The table lists 6 crystals that contain oxygen with their minimum direct gap, effective hole mass and effective electron mass. All values were calculated with PBE+D4 in CP2K 2026.2. Before these calculations, all structures had been relaxed with PBE.

| crystal | structure | minimum direct gap (eV) | hole mass (mₑ) | electron mass (mₑ) |
|---|---|---|---|---|
| Al2GaInO6 | Cm | 2.579 | 3.54 | 0.293 |
| AlGa2InO6 | Cm | 1.708 | 5.67 | 0.230 |
| CaZn5O6 | P31m | 1.174 | 0.71 | 0.204 |
| KCu7O4 | C2/m | 0.718 | 1.03 | 1.143 |
| NaCu7O4 | C2/m | 0.716 | 1.10 | 1.538 |
| InCu7O4 | C2/m | 0.642 | 1.38 | 0.209 |

For these crystals, the minimum direct gap and the effective electron mass do not seem to be related.